**Calculated mean nearest-neighbour distance and minimum optical phonon frequency of crystals that contain germanium**

Calculations with PET-OMat-S in UPET give the mean nearest-neighbour distance and minimum optical phonon frequency listed below for 14 crystals that contain germanium.

| crystal | mean nearest-neighbour distance (Å) | min. optical phonon at Γ (cm⁻¹) |
|---|---|---|
| GeSn2C7 (Imm2) | 1.78 | -112.7 |
| SiGe3SnPbN8 (Pm) | 1.86 | -71.8 |
| Si5GeC6 (P31m) | 1.90 | 225.7 |
| SrGaGeH (P3m1) | 2.14 | 114.6 |
| ScCrGe2 (Cmcm) | 2.47 | -47.0 |
| NiIrGe (P6_3/mmc) | 2.51 | 30.2 |
| Mn5FeGe2 (Amm2) | 2.53 | 71.6 |
| NiSiGe (P6_3/mmc) | 2.54 | -126.3 |
| YCrGe2 (Cmcm) | 2.58 | -85.5 |
| Ti2SiGe (P2/m) | 2.62 | 96.8 |
| V2SiGe3 (Amm2) | 2.63 | 134.0 |
| ZrTiGe2 (Pmn2_1) | 2.66 | 100.9 |
| LiYGe (P6_3mc) | 2.72 | 60.0 |
| MgZnGa2Ge2 (P3m1) | 2.73 | 60.4 |

- The highest minimum optical phonon frequency in the table belongs to Si5GeC6, at 225.7 cm⁻¹, and the lowest to NiSiGe, at -126.3 cm⁻¹.
- In this set of crystals, the minimum optical phonon frequency does not follow the mean nearest-neighbour distance in any recognizable way.
- For Mn5FeGe2 and NiSiGe, the mean nearest-neighbour distance is nearly equal (2.53 Å and 2.54 Å), while the minimum optical phonon frequency differs markedly (71.6 cm⁻¹ and -126.3 cm⁻¹).

A remark on the table: any negative phonon frequency represents an imaginary one. The structure in question is therefore not stable as given.